We calculate the formation energy and band gap of 8 crystals of space group P2_1/c that contain phosphorus with PBE in VASP 6.6.1, and the following table reports the results. The mean atomic mass does not come from the calculations. It follows directly from the formula.

| crystal | formation energy (eV/atom) | mean atomic mass (u) | band gap (eV) |
|---|---|---|---|
| HgP2 | 0.037 | 87.5 | 0.00 |
| CoP2 | -0.558 | 40.3 | 0.45 |
| CdP2 | -0.137 | 58.1 | 0.50 |
| ZnP2 | -0.262 | 42.4 | 0.75 |
| RbPH2O4 | -1.853 | 22.8 | 5.16 |
| SnPS3 | -0.355 | 49.2 | 1.77 |
| PbPSe3 | -0.330 | 95.0 | 1.67 |
| BaPSe3 | -1.035 | 81.0 | 2.15 |

The formation energy and the band gap largely run against each other: where the formation energy is higher, the band gap is usually smaller. One exception concerns ZnP2 and CoP2: ZnP2 has the higher formation energy, -0.262 eV/atom compared with -0.558 eV/atom, but its band gap, 0.75 eV, is larger than the 0.45 eV of CoP2.